The data set covers 15 films with (100) faces. For each crystal it gives density of states near the Fermi level, mean nearest-neighbour distance and work function, calculated with PBE using GPAW 26.7.0.

```
crystal	crystal structure	film	DOS within 0.2 eV of the Fermi level (states/eV per atom)	mean nearest-neighbour distance (Å)	work function (eV)
NbV(100)	Cmmm	6.4 Å	1.52	2.5820	3.62
WMo(100)	–	8 Å, Mo at the surface	1.34	2.6627	4.04
TiCoSi(100)	Pnma	12.2 Å	0.95	2.3565	4.81
Al2Co3Si(100)	–	8 Å, Si at the surface	0.87	2.4027	4.46
TaGa3(100)	I4/mmm	3.8 Å	0.77	2.6232	3.86
TiGa3(100)	I4/mmm	7.6 Å	0.76	2.7119	4.34
CoGe(100)	C2/m	17.4 Å	0.70	2.3820	4.47
ZrMoTe8(100)	P422	13.1 Å	0.65	2.8596	4.76
Li2Mg(100)	Cmcm	12.2 Å	0.62	2.8684	3.40
LiCoAs(100)	P4/nmm	7.5 Å	0.58	2.4116	4.14
Ta3B2(100)	–	9 Å, Ta at the surface	0.53	2.1719	4.17
GaSn(100)	–	11 Å, Sn at the surface	0.50	2.8947	4.03
NiGe(100)	Pnma	10.8 Å	0.46	2.3726	4.63
InBi(100)	–	10 Å, Bi at the surface	0.39	3.1650	3.96
Pd2SiGe(100)	Pmn2_1	5.2 Å	0.37	2.4379	4.53
```

Sorting by density of states near the Fermi level gives no clear order in mean nearest-neighbour distance. The density of states near the Fermi level ranges from 0.37 states/eV per atom for Pd2SiGe(100) to 1.52 states/eV per atom for NbV(100).